# Films with (100) faces that contain oxygen: ionisation energy, surface energy and electron affinity

The table lists the ionisation energy, surface energy and electron affinity of 14 films with (100) faces that contain oxygen, calculated with LDA in VASP 6.6.1.

| crystal | crystal structure | film | ionisation energy (eV) | surface energy (J/m²) | electron affinity (eV) |
|---|---|---|---|---|---|
| SiPbO4(100) | Pmn2_1 | 6.0 Å | 7.79 | 0.59 | 7.421 |
| TiO2(100) | C2/m | 5.8 Å | 8.28 | 0.64 | 4.954 |
| YBiTeO2(100) | I4mm | 3.9 Å | 4.67 | 0.79 | 3.081 |
| TaNbO5(100) | Pmn2_1 | 7.6 Å | 6.76 | 0.82 | 4.415 |
| ZrTiO4(100) | I-4m2 | 3.9 Å | 7.47 | 0.84 | 3.854 |
| Al2O3(100) | C2/m | 11.4 Å | 7.19 | 0.90 | 2.671 |
| BaBiClO2(100) | Cmcm | 11.6 Å | 6.24 | 1.03 | 4.437 |
| LaLuO3(100) | Pnma | 11.8 Å | 5.63 | 1.29 | 2.416 |
| SnSiO4(100) | P-42_1m | 8.9 Å | 7.92 | 1.36 | 5.964 |
| GeO2(100) | rutile | 6.6 Å | 8.77 | 1.39 | 6.353 |
| HfO2(100) | P4_2/nmc | 7.0 Å | 6.02 | 1.44 | 2.401 |
| Sr2HfSnO6(100) | I4/m | 11.3 Å | 6.38 | 1.47 | 3.568 |
| SiGeO4(100) | Pmn2_1 | 6.9 Å | 7.13 | 2.79 | 5.926 |
| Mg3Zn2O5(100) | C2/m | 12.8 Å | 4.31 | 2.89 | 4.219 |

A larger electron affinity is, as a rule, accompanied by a higher ionisation energy. BaBiClO2(100) departs from this pattern relative to Al2O3(100). Its electron affinity is larger, 4.437 eV against 2.671 eV, while its ionisation energy is lower, 6.24 eV against 7.19 eV. The mean electron affinity is 6.437 eV for the 3 crystals that contain silicon and 3.852 eV for the others.